Below are the work function and surface energy of 15 films with (0001) faces. None of these numbers comes from experiment. They were all calculated in VASP at the PBEsol level.

| crystal | crystal structure | film | work function (eV) | surface energy (J/m²) |
|---|---|---|---|---|
| MoPb2(0001) | P6_422 | 5.0 Å | 3.841 | 0.24 |
| SnPb3(0001) | P6_3/mmc | 14.1 Å | 3.778 | 0.43 |
| Te(0001) | P3_221 | 8.0 Å | 4.958 | 0.75 |
| Ag(0001) | P6_3/mmc | 16.3 Å | 4.662 | 1.00 |
| InMo3Se3(0001) | P6_3/m | 6.7 Å | 4.335 | 1.04 |
| In3Ni2(0001) | P-3m1 | 15.8 Å | 4.250 | 1.23 |
| Lu(0001) | hcp | 8.0 Å | 3.387 | 1.27 |
| TaGe2(0001) | P6_222 | 4.5 Å | 4.379 | 1.80 |
| GaRu3(0001) | P6_3/mmc | 8.6 Å | 4.813 | 1.97 |
| CrSi2(0001) | P6_422 | 10.5 Å | 4.336 | 2.17 |
| PtIr3(0001) | P6_3/mmc | 9.0 Å | 5.666 | 2.19 |
| IrRu(0001) | P-3m1 | 8.6 Å | 5.541 | 2.32 |
| Rh(0001) | hcp | 8.8 Å | 5.392 | 2.39 |
| Co(0001) | P6_3/mmc | 13.9 Å | 5.102 | 2.46 |
| Re(0001) | hcp | 11.1 Å | 5.037 | 3.05 |

In this set, Re(0001) has the highest surface energy: 3.05 J/m². MoPb2(0001) lies at the other end, with 0.24 J/m². The surface energy and the work function tend to rise together in this table. A crystal with a higher surface energy will most often have a larger work function. A few may break the pattern.

Not every pair follows the trend. For Lu(0001) the surface energy is 1.27 J/m² and the work function is 3.387 eV. For Te(0001) they are 0.75 J/m² and 4.958 eV. So Lu(0001) has the higher surface energy, but its work function is smaller. A similar surface energy does not mean a similar work function. CrSi2(0001) and PtIr3(0001) show this. The surface energy is 2.17 J/m² against 2.19 J/m², but the work function is 4.336 eV against 5.666 eV.